## Minimum optical phonon frequency and lattice parameter a of crystals of space group P4_2/mmc, a worked exercise

The table below lists the minimum optical phonon frequency and lattice parameter a of 8 crystals of space group P4_2/mmc, all calculated with LDA in SIESTA 5.4.2.

```json
[
  {"crystal": "CuSe", "min. optical phonon at Γ (cm⁻¹)": 97.0, "a (Å)": 3.577},
  {"crystal": "NiO", "min. optical phonon at Γ (cm⁻¹)": 219.0, "a (Å)": 2.738},
  {"crystal": "ZnO", "min. optical phonon at Γ (cm⁻¹)": 113.2, "a (Å)": 2.941},
  {"crystal": "CoO", "min. optical phonon at Γ (cm⁻¹)": 194.3, "a (Å)": 2.633},
  {"crystal": "CuS", "min. optical phonon at Γ (cm⁻¹)": 124.9, "a (Å)": 3.390},
  {"crystal": "NaO", "min. optical phonon at Γ (cm⁻¹)": -791.7, "a (Å)": 3.962},
  {"crystal": "PtS", "min. optical phonon at Γ (cm⁻¹)": 103.0, "a (Å)": 3.442},
  {"crystal": "PdO", "min. optical phonon at Γ (cm⁻¹)": 162.0, "a (Å)": 3.000}
]
```

The minimum optical phonon frequency and the lattice parameter a broadly move in opposite directions: the crystals with a higher minimum optical phonon frequency are, for the most part, those with a smaller lattice parameter a. Compare NiO with CoO: NiO has the higher minimum optical phonon frequency, 219.0 cm⁻¹ as against 194.3 cm⁻¹, and yet its lattice parameter a (2.738 Å) is larger than that of CoO (2.633 Å). In the table, a negative phonon frequency stands for an imaginary one. An imaginary frequency tells us that the structure is not stable in this form.